### Calculated maximum zone-centre phonon frequency without LO shift, density of states near the Fermi level and density of crystals of space group P-3m1

The table below contains 7 crystals of space group P-3m1, together with their maximum zone-centre phonon frequency without LO shift, density of states near the Fermi level and density as calculated in GPAW 26.7.0 with PBE+D3(BJ). The mean atomic mass is given by the formula of each crystal and does not come from the calculations.

```
crystal	max. phonon at Γ, no LO shift (cm⁻¹)	mean atomic mass (u)	DOS within 0.2 eV of the Fermi level (states/eV per atom)	density (g/cm³)
PtSb2	152.1	146.20	0.508	10.60
Ge2P2Te	357.4	66.96	0.427	4.92
PtAs2	181.5	114.97	0.411	10.56
As2TeC2	593.6	60.29	0.229	6.28
GeSeS	379.6	61.22	0.201	4.89
ZrPtSe4	259.0	100.36	0.175	7.52
HfPtSe4	228.2	114.91	0.131	8.51
```

The highest maximum zone-centre phonon frequency without LO shift in the table belongs to As2TeC2, at 593.6 cm⁻¹, and the lowest to PtSb2, at 152.1 cm⁻¹. The two orderings are exact reverses of each other: the sequence by maximum zone-centre phonon frequency without LO shift read backwards is the sequence by mean atomic mass.